Collected here are the maximum atomic spin moments of 12 crystals of space group Cmmm that contain oxygen, as obtained from PBEsol calculations in VASP 6.6.1. Structural relaxation had already been done with PBE, and the calculations use those structures. No calculation is needed for the mean atomic mass, which is given by the formula.

| crystal | max. spin moment of an atom (μB) | mean atomic mass (u) |
|---|---|---|
| TiVO4 | 0.938 | 27.1 |
| VFeO4 | 1.627 | 28.5 |
| VGeO4 | 0.948 | 31.3 |
| CrGeO4 | 2.053 | 31.4 |
| Cr3MoO8 | 2.516 | 31.7 |
| MnGeO4 | 2.699 | 31.9 |
| TiRuO4 | 0.855 | 35.5 |
| Ti3WO8 | 0.062 | 38.0 |
| KLaCrO4 | 2.210 | 42.0 |
| NbRuO4 | 0.754 | 43.0 |
| CrCdO2 | 3.272 | 49.1 |
| VTeO | 1.801 | 64.8 |

CrCdO2 has the largest maximum atomic spin moment in the table, 3.272 μB, and Ti3WO8 the smallest maximum atomic spin moment, 0.062 μB. As far as this table shows, the maximum atomic spin moment cannot be told from the mean atomic mass.